**Table of change in volume per atom and distance to the site's neighbours for point defects in crystals that contain iron**

The table lists the change in volume per atom and distance to the site's neighbours of 18 point defects in crystals that contain iron. All values were calculated with PET-OMat-S in UPET 0.3.1.

```json
[
  {"crystal": "MgFeB4", "crystal structure": "P6/mmm", "defect": "Mn-doped, cell of 24 atoms", "change in volume (%)": -2.88, "mean distance to neighbours (Å)": 2.398},
  {"crystal": "Fe2Ni3Pt3", "crystal structure": "P4mm", "defect": "8.33% Au", "change in volume (%)": 1.87, "mean distance to neighbours (Å)": 2.677},
  {"crystal": "ScTi3Fe8", "crystal structure": "R3m", "defect": "Al-doped, cell of 36 atoms", "change in volume (%)": 0.36, "mean distance to neighbours (Å)": 2.461},
  {"crystal": "Fe3Ge", "crystal structure": "Cu3Au type", "defect": "Mn-doped, cell of 32 atoms", "change in volume (%)": 0.27, "mean distance to neighbours (Å)": 2.578},
  {"crystal": "FeCo7", "crystal structure": "P4/mmm", "defect": "14.3% Au", "change in volume (%)": 8.21, "mean distance to neighbours (Å)": 2.606},
  {"crystal": "FeAs2", "crystal structure": "Pnnm", "defect": "Ge-doped, cell of 24 atoms", "change in volume (%)": 0.20, "mean distance to neighbours (Å)": 2.451},
  {"crystal": "Fe2CoNi2", "crystal structure": "I4/mmm", "defect": "Al-doped, cell of 25 atoms", "change in volume (%)": 0.82, "mean distance to neighbours (Å)": 2.538},
  {"crystal": "LuFe2", "crystal structure": "cubic Laves", "defect": "Ru-doped, cell of 24 atoms", "change in volume (%)": 1.23, "mean distance to neighbours (Å)": 2.580},
  {"crystal": "FeNiB2", "crystal structure": "Amm2", "defect": "Ga-doped, cell of 24 atoms", "change in volume (%)": 2.73, "mean distance to neighbours (Å)": 2.296},
  {"crystal": "FeCoNi", "crystal structure": "I4mm", "defect": "11.1% Zn", "change in volume (%)": 0.83, "mean distance to neighbours (Å)": 2.540},
  {"crystal": "GaFe3O6", "crystal structure": "R3", "defect": "Cd-doped, cell of 40 atoms", "change in volume (%)": 2.08, "mean distance to neighbours (Å)": 2.273},
  {"crystal": "FeP", "crystal structure": "Pnma", "defect": "Te-doped, +4.5% biaxial strain in the (001) plane, cell of 32 atoms", "change in volume (%)": 1.11, "mean distance to neighbours (Å)": 2.478},
  {"crystal": "ZnFe2Co", "crystal structure": "P4/mmm", "defect": "25% Cr", "change in volume (%)": -0.94, "mean distance to neighbours (Å)": 2.564},
  {"crystal": "AlFe2O4", "crystal structure": "spinel", "defect": "Pb-doped, cell of 28 atoms", "change in volume (%)": 7.79, "mean distance to neighbours (Å)": 2.259},
  {"crystal": "Fe3Co4Ni5", "crystal structure": "Pmmm", "defect": "20% Ga", "change in volume (%)": 2.38, "mean distance to neighbours (Å)": 2.554},
  {"crystal": "Fe2Co6NiSi3", "crystal structure": "P-3m1", "defect": "16.7% Ge", "change in volume (%)": 1.06, "mean distance to neighbours (Å)": 2.618},
  {"crystal": "FeAuPd6", "crystal structure": "P4/mmm", "defect": "Pt-doped, cell of 32 atoms", "change in volume (%)": -0.50, "mean distance to neighbours (Å)": 2.806},
  {"crystal": "Zr2Fe", "crystal structure": "I4/mcm", "defect": "12.5% Mn", "change in volume (%)": 0.09, "mean distance to neighbours (Å)": 2.747}
]
```

The change in volume per atom and the distance to the site's neighbours show no clear relation in this table.